### Data set: crystals that contain carbon and their volume per atom and density

The volume per atom and density of 19 crystals that contain carbon are given below. These values come from calculations with PBE in the unnamed plane-wave code. One column is not a calculated result. The mean atomic mass follows from the formula of each crystal.

| crystal | structure | volume per atom (Å³) | density (g/cm³) | mean atomic mass (u) |
|---|---|---|---|---|
| H6C3NO | P-1 | 9.5 | 1.14 | 6.55 |
| BeC3 | R-3m | 12.4 | 1.51 | 11.26 |
| SiC2 | P6/mmm | 15.9 | 1.81 | 17.37 |
| BC | I4_122 | 8.6 | 2.21 | 11.41 |
| B2C | I4_1/amd | 7.4 | 2.53 | 11.21 |
| Si3C | P-4m2 | 14.9 | 2.68 | 24.07 |
| SiC | Pnma | 12.0 | 2.78 | 20.05 |
| SiC | P4_12_12 | 10.4 | 3.19 | 20.05 |
| GaC2 | Pn-3m | 14.9 | 3.47 | 31.25 |
| TiC | zinc blende | 13.2 | 3.76 | 29.94 |
| SnC2 | Pn-3m | 18.7 | 4.23 | 47.58 |
| Ga3C | ReO3 type | 21.0 | 4.38 | 55.29 |
| Sb2As2C | P6_3/mmc | 28.5 | 4.72 | 81.08 |
| TiMoBC2 | P6mm | 12.0 | 4.96 | 35.73 |
| WSi2C3 | R-3m | 14.8 | 5.17 | 46.01 |
| SbC2 | P4/mbm | 15.4 | 5.25 | 48.59 |
| Bi2CS3 | Amm2 | 24.5 | 5.93 | 87.69 |
| ZrC | rock salt | 13.1 | 6.57 | 51.62 |
| Hf3C | P6_3/mmc | 17.1 | 13.25 | 136.87 |

Compare any two crystals in the table. In most cases, the one with the higher mean atomic mass also has the higher density. Ga3C and WSi2C3 run against this tendency. Although Ga3C has the higher mean atomic mass (55.29 u, compared with 46.01 u for WSi2C3), its density of 4.38 g/cm³ is lower than the 5.17 g/cm³ of WSi2C3. The atoms of Ga3C take up more room, 21.0 Å³ per atom against 14.8 Å³ for WSi2C3. This is why Ga3C is the less dense crystal. Its heavier atoms are not enough to change that. Density depends only on mass and volume per atom. Of all the crystals, Hf3C has the highest density, with 13.25 g/cm³. At the other end stands H6C3NO, with 1.14 g/cm³.